## Results for films with (10-10) faces: density of states near the Fermi level, surface energy and mean nearest-neighbour distance

The table lists density of states near the Fermi level, surface energy and mean nearest-neighbour distance for 7 films with (10-10) faces, calculated with LDA in SIESTA 5.4.2.

\begin{tabular}{lrrrrr}
\hline
crystal & crystal structure & film & DOS within 0.2 eV of the Fermi level (states/eV per atom) & surface energy (J/m²) & mean nearest-neighbour distance (Å) \\
\hline
Pb(10-10) & hcp & 9.0 Å & 0.584 & 0.510 & 3.3427 \\
NiS(10-10) & NiAs type & 5.9 Å & 0.614 & 0.809 & 2.2601 \\
NiSb(10-10) & NiAs type & 13.7 Å & 0.598 & 1.249 & 2.5176 \\
CuSn(10-10) & NiAs type & 7.1 Å & 0.517 & 1.300 & 2.5271 \\
VMoN2(10-10) & P-3m1 & 4.9 Å & 0.544 & 2.715 & 2.0040 \\
HfN(10-10) & NiAs type & 10.8 Å & 0.360 & 2.792 & 2.1946 \\
SiC(10-10) & NiAs type & 9.9 Å & 0.430 & 3.670 & 1.9866 \\
\hline
\end{tabular}

- Where the surface energy is higher, the density of states near the Fermi level is lower in most cases.
- NiS(10-10) and Pb(10-10) run against this: NiS(10-10) has the higher surface energy (0.809 J/m² against 0.510 J/m²), yet its density of states near the Fermi level is higher, 0.614 states/eV per atom against 0.584 states/eV per atom.
- The density of states near the Fermi level ranges from 0.360 states/eV per atom for HfN(10-10) to 0.614 states/eV per atom for NiS(10-10).